Films with (10-10) faces compared by ionisation energy, minimum direct gap and surface energy

What this table holds is the ionisation energy, minimum direct gap and surface energy of 7 films with (10-10) faces. None of it is measured: every value comes from PBEsol calculations run in SIESTA.

| crystal | crystal structure | film | ionisation energy (eV) | minimum direct gap (eV) | surface energy (J/m²) |
|---|---|---|---|---|---|
| Pb6SeS5(10-10) | P-3m1 | 10.9 Å | 4.736 | 0.8 | 0.586 |
| InN(10-10) | wurtzite | 6.2 Å | 5.341 | 0.8 | 1.273 |
| CdTe(10-10) | wurtzite | 7.9 Å | 5.356 | 1.6 | 0.253 |
| RbZnBr3(10-10) | P6_3/mmc | 19.1 Å | 5.558 | 3.4 | 0.114 |
| ZnO(10-10) | wurtzite | 14.2 Å | 5.750 | 1.0 | 1.256 |
| ZnS(10-10) | wurtzite | 9.8 Å | 6.070 | 2.7 | 0.552 |
| SnPb2Te2Se(10-10) | P-3m1 | 11.5 Å | 4.289 | 0.4 | 0.503 |

There is a tendency here: where the ionisation energy is higher, the minimum direct gap is usually larger too. Compare ZnO(10-10) with CdTe(10-10). The ionisation energy is higher for ZnO(10-10) (5.750 eV against 5.356 eV), but the minimum direct gap of ZnO(10-10) is smaller (1.0 eV against 1.6 eV).